Point defects in crystals that contain niobium, calculated outward shift of the neighbours, defect formation energy and maximum shift of a host atom

For 13 point defects in crystals that contain niobium, outward shift of the neighbours, defect formation energy and maximum shift of a host atom were calculated with PET-OMat-S, using UPET 0.3.1.

| crystal | crystal structure | defect | mean outward shift of neighbours (Å) | defect formation energy (eV) | max. shift of a host atom (Å) |
|---|---|---|---|---|---|
| Li16Nb2N8O | R-3 | Li vacancy (next to 6 Li and 4 N), cell of 26 atoms | -0.093 | 2.285 | 0.25 |
| NbAs2 | C2/m | As-on-Nb antisite, cell of 36 atoms | 0.079 | 1.681 | 0.16 |
| Ta2NbAl9 | C2/m | Ta vacancy, cell of 35 atoms | -0.033 | 2.034 | 0.16 |
| TaNb2C3 | Immm | C vacancy (site 1 of 2), cell of 29 atoms | 0.091 | 0.039 | 0.11 |
| TaNb2Al12Mo | Pmmm | Al vacancy (site 6 of 6), cell of 31 atoms | -0.048 | 1.945 | 0.11 |
| NaLiNb2O6 | R3 | Na vacancy, cell of 39 atoms | 0.062 | 3.493 | 0.09 |
| Ta3Nb2VN6 | P3 | Nb vacancy (3-fold site), cell of 35 atoms | 0.020 | 3.352 | 0.07 |
| NbS | NiAs type | S vacancy, cell of 35 atoms | 0.040 | 0.818 | 0.06 |
| TiTaNbC3 | P3m1 | Ti-on-Nb antisite, cell of 24 atoms | -0.030 | -0.835 | 0.03 |
| TaNbN | P3m1 | Nb-on-Ta antisite, cell of 27 atoms | 0.029 | 0.084 | 0.03 |
| NbW2CN2 | P3m1 | N vacancy (next to 6 W), cell of 23 atoms | -0.026 | 1.570 | 0.03 |
| Ta2NbRu3 | P4/mmm | Ta-on-Nb antisite, cell of 24 atoms | -0.007 | -0.097 | 0.01 |
| NbMoB4 | Pmmm | Nb-on-Mo antisite, cell of 24 atoms | 0.009 | -1.104 | 0.01 |

Where the maximum shift of a host atom is larger, the defect formation energy is usually higher too. Compare the As-on-Nb antisite in NbAs2 and the Nb vacancy in Ta3Nb2VN6: the maximum shift of a host atom is larger for the As-on-Nb antisite in NbAs2 (0.16 Å, against 0.07 Å), but the defect formation energy is lower (1.681 eV, against 3.352 eV). The defects are neutral. Their energies refer to atoms exchanged with the pure elements.